## Calculated Poisson's ratio, mean nearest-neighbour distance, longitudinal speed of sound and Debye temperature of crystals that contain bismuth

The table covers 14 crystals that contain bismuth. Each row gives the Poisson's ratio, mean nearest-neighbour distance, longitudinal speed of sound and Debye temperature as calculated with PET-OMat-S in UPET 0.3.1.

```
crystal      structure  Poisson's ratio  mean nearest-neighbour distance (Å)  longitudinal speed of sound (km/s)  elastic Debye temperature (K)
In3Bi2P           P3m1           0.2987                                 2.77                               2.974                          161.3
Al3In2Bi5          R3m           0.2882                                 2.83                               2.997                          164.1
AlGa5Bi6            Cm           0.2751                                 2.80                               3.039                          173.4
InNi3AuBi         P3m1           0.4043                                 2.66                               3.499                          187.5
AlInBiAs          Pmm2           0.2933                                 2.65                               3.545                          202.2
Li6CoBi2         P-62m           0.2624                                 2.80                               2.974                          207.5
InNi2Bi         Pmn2_1           0.3619                                 2.63                               3.570                          213.5
NaLi2LaBi2       P-3m1           0.1889                                 3.00                               3.270                          223.6
AlBiS3          P2_1/m           0.2591                                 2.50                               3.951                          258.3
BiO2              C2/c           0.2807                                 2.15                               3.516                          261.7
Mn3GaFe3Bi       P-6m2           0.2357                                 2.55                               3.576                          290.1
TaNb3Bi2As2       Pmm2           0.2967                                 2.72                               4.587                          298.8
TiFeBi2O6          R-3           0.3161                                 2.09                               4.447                          326.5
K3Bi2SbO9       P4/mmm           0.1639                                 2.25                               5.507                          463.8
```

There is a tendency for the longitudinal speed of sound to be lower where the mean nearest-neighbour distance is larger. The trend breaks for TaNb3Bi2As2 and BiO2. Although TaNb3Bi2As2 has the larger mean nearest-neighbour distance of the two (2.72 Å and 2.15 Å), its longitudinal speed of sound is higher, at 4.587 km/s against 3.516 km/s. Of all entries, NaLi2LaBi2 has the largest mean nearest-neighbour distance (3.00 Å), while the mean nearest-neighbour distance of TiFeBi2O6 is smallest (2.09 Å).